Values of work function and density of states near the Fermi level across sheets that contain niobium

For this entry we calculated the work function and density of states near the Fermi level of 7 sheets that contain niobium, using rev-vdW-DF2 as implemented in CP2K. Keep in mind that the geometries were taken from a PBE+D3(BJ) relaxation done beforehand.

```
crystal           form  work function (eV)  DOS within 0.2 eV of the Fermi level (states/eV per atom)
NbS2          2 layers                6.25                                                      0.856
NbW2S6        2 layers                6.01                                                      0.365
NbWMoS6       2 layers                5.95                                                      0.357
NbWMo2S8      2 layers                5.94                                                      0.305
NbWSe4        2 layers                5.53                                                      0.542
NbWTe4        2 layers                5.06                                                      0.531
NbIN      single layer                3.81                                                      0.554
```

No crystal in the table has a work function above that of NbS2 (6.25 eV) or below that of NbIN (3.81 eV). Knowing the density of states near the Fermi level of a crystal here does not tell you much about its work function. Split the table in two: the 4 crystals that contain sulfur average 6.04 eV in work function, and the rest average 4.80 eV.